What follows is a table of 17 crystals of two elements together with their Poisson's ratio, transverse speed of sound and mean nearest-neighbour distance. The values are not measured but calculated, using MACE-MPA-0 as implemented in MACE.

| crystal | structure | Poisson's ratio | transverse speed of sound (km/s) | mean nearest-neighbour distance (Å) |
|---|---|---|---|---|
| SiC | Imm2 | 0.2867 | 5.4 | 1.76 |
| Y2O3 | P2_1/m | 0.3816 | 2.6 | 2.27 |
| NbP4 | P4/mmm | 0.2866 | 3.9 | 2.28 |
| Ir2P | antifluorite | 0.3172 | 2.7 | 2.40 |
| Co5Cu | Cm | 0.3024 | 3.0 | 2.46 |
| Ni5Cu | Cm | 0.3132 | 2.9 | 2.48 |
| MnCo | CsCl type | 0.2544 | 3.6 | 2.49 |
| CoCu3 | Imm2 | 0.3352 | 2.5 | 2.50 |
| Ni5Sn | R32 | 0.3390 | 2.6 | 2.54 |
| V8Au | I4/mmm | 0.3661 | 2.5 | 2.54 |
| CoRh | P4/nmm | 0.2871 | 3.3 | 2.54 |
| CoRh | Amm2 | 0.3072 | 3.0 | 2.56 |
| Ti2Mo5 | C2/m | 0.3512 | 3.0 | 2.71 |
| FePd3 | Pmmn | 0.3619 | 2.2 | 2.72 |
| Ta5Nb | R-3m | 0.3630 | 2.1 | 2.85 |
| ThIr2 | cubic Laves | 0.3980 | 1.6 | 2.88 |
| KBi2 | cubic Laves | 0.3551 | 1.1 | 3.59 |

The mean nearest-neighbour distance and the transverse speed of sound tend to run in opposite directions: where the mean nearest-neighbour distance is larger, the transverse speed of sound is mostly lower. The tendency does not hold everywhere. Compared with Y2O3, CoRh (P4/nmm) has the larger mean nearest-neighbour distance (2.54 Å against 2.27 Å) but a transverse speed of sound that is higher, 3.3 km/s against 2.6 km/s. The mean nearest-neighbour distances range from 1.76 Å for SiC up to 3.59 Å for KBi2.